**Crystals of four elements: minimum direct gaps**

We calculated the minimum direct gaps of 14 crystals of four elements with PBEsol, using ABINIT 10.8.3, and the results are listed below. The mean atomic mass in the table is not a calculated result. It follows directly from the formula.

| crystal | structure | mean atomic mass (u) | minimum direct gap (eV) |
|---|---|---|---|
| Ca2YTaF12 | C222 | 36.12 | 4.6 |
| CaTi2PbO6 | R3m | 43.90 | 2.4 |
| ZrSnPb2O6 | P4/mmm | 72.03 | 2.4 |
| AlGa2InO6 | P-3m1 | 37.72 | 2.2 |
| LuGa2InO6 | P-3m1 | 52.52 | 1.9 |
| Sc2GaInN4 | C2/m | 41.31 | 1.8 |
| TaPb2BiO6 | Amm2 | 90.03 | 1.8 |
| Ba3HfSn2O9 | P4/mmm | 64.79 | 1.8 |
| BaTiAl2O6 | R32 | 33.52 | 1.7 |
| GeSnSeS3 | P1 | 61.08 | 1.7 |
| Al4GaInP6 | C222 | 39.86 | 1.5 |
| NaCuI2O6 | Pc | 43.63 | 1.2 |
| YSc2GaN4 | P1 | 38.07 | 0.7 |
| AlIn2SbP2 | Imm2 | 73.39 | 0.3 |

The largest minimum direct gap in the table belongs to Ca2YTaF12 (4.6 eV). The smallest minimum direct gap belongs to AlIn2SbP2 (0.3 eV). In this table there is no clear relation between minimum direct gap and mean atomic mass.